Below are the formation energy and minimum optical phonon frequency of 8 crystals that contain selenium, as calculated using MACE-MPA-0 in MACE. The mean atomic mass is not a calculated result: it follows directly from the chemical formula.

| crystal | formation energy (eV/atom) | mean atomic mass (u) | min. optical phonon at Γ (cm⁻¹) |
|---|---|---|---|
| LaTaSe4 (Cmc2_1) | -1.1267 | 106 | 26 |
| RbNaSe (Cmcm) | -0.9273 | 62 | -51 |
| Mg2InAgSe4 (Cm) | -0.8265 | 73 | 29 |
| Zn6Cd2Se3S5 (P3m1) | -0.7166 | 63 | 19 |
| Ta3NbSe10 (Cm) | -0.4323 | 102 | -47 |
| Zn2TeSe (Amm2) | -0.3611 | 84 | -65 |
| GeSnBi2Sb2Se8 (P2) | -0.2535 | 106 | -111 |
| GaGe2Sb3Se8 (C222) | -0.1908 | 87 | -76 |

The highest minimum optical phonon frequency belongs to Mg2InAgSe4 (29 cm⁻¹) and the lowest to GeSnBi2Sb2Se8 (-111 cm⁻¹). Broadly, formation energy and minimum optical phonon frequency move in opposite directions: where the formation energy is higher, the minimum optical phonon frequency is usually lower. Zn6Cd2Se3S5 and RbNaSe are an exception: the formation energy of Zn6Cd2Se3S5 is higher (-0.7166 eV/atom against -0.9273 eV/atom), but its minimum optical phonon frequency of 19 cm⁻¹ is higher than that of RbNaSe (-51 cm⁻¹). Negative entries in the phonon frequency table should be read as imaginary frequencies. They indicate that the structure is unstable as given.